Below are calculated formation energy, density of states near the Fermi level and Fermi velocity for 9 crystals that contain tantalum. The values come from PBEsol calculations run in CP2K 2026.2. The column for mean atomic mass is derived from the formula alone.

```json
[
  {"crystal": "TaMoN2", "structure": "Imm2", "formation energy (eV/atom)": -1.045, "DOS within 0.2 eV of the Fermi level (states/eV per atom)": 0.3, "mean atomic mass (u)": 76.23, "mean Fermi velocity (×10⁵ m/s)": 5.14},
  {"crystal": "TaWN2", "structure": "Imm2", "formation energy (eV/atom)": -0.949, "DOS within 0.2 eV of the Fermi level (states/eV per atom)": 0.3, "mean atomic mass (u)": 98.20, "mean Fermi velocity (×10⁵ m/s)": 5.63},
  {"crystal": "TaC", "structure": "rock salt", "formation energy (eV/atom)": -0.766, "DOS within 0.2 eV of the Fermi level (states/eV per atom)": 0.3, "mean atomic mass (u)": 96.48, "mean Fermi velocity (×10⁵ m/s)": 9.81},
  {"crystal": "TaCrCN", "structure": "Pmm2", "formation energy (eV/atom)": -0.613, "DOS within 0.2 eV of the Fermi level (states/eV per atom)": 0.2, "mean atomic mass (u)": 64.74, "mean Fermi velocity (×10⁵ m/s)": 3.17},
  {"crystal": "TaRh", "structure": "P4/nmm", "formation energy (eV/atom)": -0.392, "DOS within 0.2 eV of the Fermi level (states/eV per atom)": 0.8, "mean atomic mass (u)": 141.93, "mean Fermi velocity (×10⁵ m/s)": 3.43},
  {"crystal": "TaPd", "structure": "P4/nmm", "formation energy (eV/atom)": -0.385, "DOS within 0.2 eV of the Fermi level (states/eV per atom)": 0.5, "mean atomic mass (u)": 143.69, "mean Fermi velocity (×10⁵ m/s)": 4.67},
  {"crystal": "TaWC2", "structure": "Pmm2", "formation energy (eV/atom)": -0.290, "DOS within 0.2 eV of the Fermi level (states/eV per atom)": 0.6, "mean atomic mass (u)": 97.20, "mean Fermi velocity (×10⁵ m/s)": 3.72},
  {"crystal": "TaNbAl2", "structure": "I4/mmm", "formation energy (eV/atom)": -0.239, "DOS within 0.2 eV of the Fermi level (states/eV per atom)": 0.4, "mean atomic mass (u)": 81.95, "mean Fermi velocity (×10⁵ m/s)": 5.97},
  {"crystal": "Ta3Nb", "structure": "P4/mmm", "formation energy (eV/atom)": 0.009, "DOS within 0.2 eV of the Fermi level (states/eV per atom)": 1.4, "mean atomic mass (u)": 158.94, "mean Fermi velocity (×10⁵ m/s)": 5.19}
]
```

The density of states near the Fermi level does not follow the Fermi velocity in any clear way. The Fermi velocity ranges from 3.17 ×10⁵ m/s for TaCrCN to 9.81 ×10⁵ m/s for TaC.